## Maximum atomic spin moment, density of states near the Fermi level and work function of films with (110) faces

The table lists maximum atomic spin moment, density of states near the Fermi level and work function for 8 films with (110) faces, calculated with r2SCAN in VASP 6.6.1. The calculations use structures relaxed earlier with PBEsol.

```
crystal,crystal structure,film,max. spin moment of an atom (μB),DOS within 0.2 eV of the Fermi level (states/eV per atom),work function (eV)
MnNi2Sb(110),Heusler,8.4 Å,4.131,0.56,4.38
MnFeNiPd(110),P4mm,3.8 Å,4.108,0.74,4.47
Mn2CoPd(110),P4/mmm,8.3 Å,3.979,0.41,4.44
FeRh(110),CsCl type,10.5 Å,3.405,0.57,4.83
FeCoNi2(110),Pmmm,4.0 Å,3.058,0.81,5.03
Fe(110),bcc,5.9 Å,2.828,0.91,4.96
AlFe3(110),Fm-3m,6.0 Å,2.759,0.65,4.77
AlCo2Cu2(110),Imm2,8.3 Å,1.865,0.54,4.72
```

As a tendency, work function is larger in crystals whose density of states near the Fermi level is higher. MnFeNiPd(110) and FeRh(110) depart from this. The density of states near the Fermi level of MnFeNiPd(110) is higher (0.74 states/eV per atom against 0.57 states/eV per atom), but its work function is smaller (4.47 eV against 4.83 eV).